Calculations with r2SCAN in VASP gave the formation energy and mean nearest-neighbour distance of 13 crystals of space group Amm2 that contain boron, which are listed here. The column of mean atomic mass follows from composition alone.

```
crystal        formation energy (eV/atom)  mean atomic mass (u)  mean nearest-neighbour distance (Å)
Nb6BC3                            −0.3807                  60.4                                 2.32
VMoB2                             −0.7319                  42.1                                 2.05
Al2In4B2SbAs7                     −0.1748                  73.8                                 2.35
Fe3CoNi4B4                        −0.2226                  42.0                                 2.10
VCrB2                             −0.6545                  31.1                                 1.98
In3BSb2As2                         0.0325                  93.6                                 2.47
VWB2                              −0.6922                  64.1                                 2.05
Hf3Nb3B4                          −0.6164                  85.7                                 2.25
Al3B3AsN5                         −0.4409                  21.5                                 1.63
FeCo3Ni4B4                        −0.2303                  42.6                                 2.08
Al2In4B2Sb7As                      0.0045                  91.4                                 2.48
AlGaB2N4                          −0.9155                  21.8                                 1.70
V3B2C                             −0.3572                  31.1                                 1.87
```

The largest mean nearest-neighbour distance in the table belongs to Al2In4B2Sb7As, at 2.48 Å. The smallest mean nearest-neighbour distance belongs to Al3B3AsN5, at 1.63 Å. As a rule, though with exceptions, the crystals with a higher mean atomic mass also have a larger mean nearest-neighbour distance. The tendency does not hold for VWB2 and Fe3CoNi4B4. The mean atomic mass of VWB2 is higher, 64.1 u against 42.0 u, but its mean nearest-neighbour distance, 2.05 Å, is smaller than that of Fe3CoNi4B4, 2.10 Å.